# Effective hole mass and band gap of crystals of space group P3m1

Take 9 crystals of space group P3m1. Their effective hole mass and band gap were worked out with PBE+D3(BJ) in CP2K, and that is what the table shows. All crystal structures had been relaxed with PBE before these calculations were run.

| crystal | hole mass (mₑ) | band gap (eV) |
|---|---|---|
| Mg2ZnCd3Se5S | 0.317 | 0.86 |
| LaLuO3 | 5.043 | 3.73 |
| Zn6SeS5 | 0.411 | 1.46 |
| Cd6SeS5 | 0.353 | 0.70 |
| SiC | 0.569 | 1.94 |
| Sr3SiSe | 0.520 | 0.50 |
| Mg2Cd4Se5S | 0.326 | 0.93 |
| Mg6SeS5 | 0.722 | 2.66 |
| Mg2Zn3CdSe5S | 0.433 | 1.04 |

The effective hole mass and the band gap go the same way on the whole, in that the larger the one, the larger the other, as a rule rather than without fail. The tendency does not hold for every pair. Sr3SiSe has the larger effective hole mass (0.520 mₑ against 0.326 mₑ for Mg2Cd4Se5S), yet its band gap of 0.50 eV is smaller than that of Mg2Cd4Se5S, at 0.93 eV. Of the crystals here, 4 contain cadmium. Their mean band gap is 0.88 eV, against 2.06 eV for the others. LaLuO3 comes out with the largest band gap in the table, 3.73 eV, while Sr3SiSe has the smallest, 0.50 eV.